## Transverse speed of sound, elastic constant C44, volume per atom and Poisson's ratio of crystals of four elements: calculated values

Listed below are 10 crystals of four elements with their transverse speed of sound, elastic constant C44, volume per atom and Poisson's ratio, calculated in MACE 0.3.16 at the MACE-MPA-0+D3(BJ) level.

```
crystal     structure  transverse speed of sound (km/s)  C44 (GPa)  volume per atom (Å³)  Poisson's ratio
BaTi2PbO6       Fm-3m                              3.77      111.1                12.598           0.2619
GaBSbP           P3m1                              2.83       29.9                19.254           0.2885
AlGa2AsP2        P3m1                              3.20       35.6                21.028           0.2986
NbAg3Te3Se        R3m                              1.42       13.6                30.443           0.3006
MgZnFeH6        F-43m                              3.77       61.9                 6.652           0.3016
YAlGa2O6           R3                              3.72       72.4                10.351           0.3021
Ca2ZrPbO6      P4/mmm                              3.49       45.5                14.609           0.3042
Ba2SiGeN4         I-4                              2.83       51.0                14.976           0.3162
Ga4CdSb4S         R3m                              2.04       19.0                28.062           0.3172
LaTaSi2O8       I-4m2                              3.54       60.7                11.906           0.3291
```

- For the 4 crystals that contain oxygen, the mean transverse speed of sound is 3.63 km/s. The remaining entries average 2.68 km/s.
- The transverse speed of sound and the elastic constant C44 tend to rise together: where the transverse speed of sound is higher, the elastic constant C44 is mostly higher as well.
- Compared with Ba2SiGeN4, AlGa2AsP2 has a higher transverse speed of sound (3.20 km/s against 2.83 km/s) but an elastic constant C44 that is lower (35.6 GPa against 51.0 GPa). This pair runs against the tendency.